For 9 point defects in crystals that contain zinc, the maximum atomic spin moment and substitution energy were calculated at the PBEsol level using VASP 6.6.1. The results are collected in the following table.

```
crystal     crystal structure                      defect  max. spin moment of an atom (μB)  substitution energy (eV)
ZnCu7                    P2/m  Fe-doped, cell of 32 atoms                               2.3                       0.7
MgTaZnRe                F-43m   V-doped, cell of 32 atoms                               1.3                       1.1
Mg2ZnO3                 P-3m1  Au-doped, cell of 24 atoms                               0.5                       4.7
ZnGa2O4                spinel  Au-doped, cell of 28 atoms                               0.5                       5.2
MgZnO2                     Pm   N-doped, cell of 32 atoms                               0.4                       5.6
Zn2Al3GaO8               R-3m   N-doped, cell of 28 atoms                               0.4                       5.3
Sr2ZnN2                I4/mmm  Bi-doped, cell of 25 atoms                               0.2                       3.0
Ba2ZnWO6                Fm-3m  Ta-doped, cell of 40 atoms                               0.1                      -0.2
ZnN2O6                   Pa-3  Ga-doped, cell of 36 atoms                               0.1                       1.3
```

No clear trend connects the maximum atomic spin moment with the substitution energy for these crystals. Reading down the substitution energy column, the highest value is that of N-doped MgZnO2, 5.6 eV, and the lowest value is that of Ta-doped Ba2ZnWO6, -0.2 eV.

The defects are neutral, and their energies refer to atoms exchanged with the pure elements.